# Properties of crystals that contain cadmium: Young's modulus and transverse speed of sound

Using SevenNet 0.13.0, the Young's modulus and transverse speed of sound of 17 crystals that contain cadmium were calculated with SevenNet-l3i5. The results are tabulated below. Calculations of this kind do not establish that every one of these crystals can be made. Some of them exist only on paper.

```
crystal	Young's modulus (GPa)	transverse speed of sound (km/s)
Mg4ZnCd2O7 (Cm)	174.49	3.5
Mg4Cd3O7 (R-3m)	169.98	3.4
MgCdO2 (P4/mmm)	158.34	3.2
CdFe5O8 (F-43m)	111.79	2.8
Mg2Zn5CdO8 (Pm)	99.03	2.7
Zn3CdO4 (Cm)	86.24	2.3
CdCuO2 (P-4m2)	73.38	2.0
ZnCdO2 (R3m)	69.19	2.0
Cd3SnS4 (Cmmm)	59.54	2.0
Zn2CdNiO4 (Cm)	51.33	1.8
MgCd3Se3S (R3m)	42.57	1.8
MgZnCd3Te5 (Cm)	34.79	1.6
CdHg4Se5 (Imm2)	34.66	1.3
Cd6Te3Se2S (Cm)	33.92	1.5
Mg2ZnCd3Te6 (P31m)	32.84	1.6
AlGa2Cd3Bi3Te3 (Cm)	31.10	1.4
AlCdBiTe (R3m)	29.24	1.4
```

Where the transverse speed of sound is higher, the Young's modulus is usually higher too. An exception is seen for Mg2ZnCd3Te6 and CdHg4Se5: Mg2ZnCd3Te6 has the higher transverse speed of sound of the two (1.6 km/s against 1.3 km/s), yet its Young's modulus is lower (32.84 GPa against 34.66 GPa). Among the listed crystals, 9 contain oxygen. Their mean transverse speed of sound is 2.6 km/s, compared with 1.6 km/s for the rest.